The following table gives calculated values of Grüneisen parameter, shear modulus and linear thermal expansion coefficient at 300 K for 9 crystals that contain copper. All calculations used PET-OMAD-S and were run in UPET 0.3.1.

| crystal | Grüneisen parameter at 300 K | shear modulus (GPa) | linear thermal expansion at 300 K (×10⁻⁶/K) |
|---|---|---|---|
| Cu4IBr3 (P-43m) | 1.15 | 12.7 | 13 |
| BeCu (CsCl type) | 1.68 | 68.1 | 15 |
| LiCu2Si (Heusler) | 2.04 | 49.9 | 20 |
| Cu2HgI4 (P-42m) | 0.15 | 9.2 | 3 |
| AlCu3 (Cu3Au type) | 2.77 | 51.2 | 22 |
| Sc4Cu3Ag (Im-3m) | 1.69 | 38.3 | 14 |
| Ti4Al3Cu (I4/mmm) | 1.90 | 54.1 | 13 |
| CuRu (P4/mmm) | 1.68 | 43.5 | 8 |
| YCu5 (P6/mmm) | 1.53 | 45.9 | 12 |

The Grüneisen parameter is largest for AlCu3 and smallest for Cu2HgI4, at 2.77 and 0.15 respectively. As a rule, though not without exception, a crystal with a larger Grüneisen parameter also has a larger linear thermal expansion coefficient at 300 K. An exception: Ti4Al3Cu has a larger Grüneisen parameter than BeCu (1.90 and 1.68), but the linear thermal expansion coefficient at 300 K of Ti4Al3Cu, 13 ×10⁻⁶/K, is smaller than that of BeCu, 15 ×10⁻⁶/K.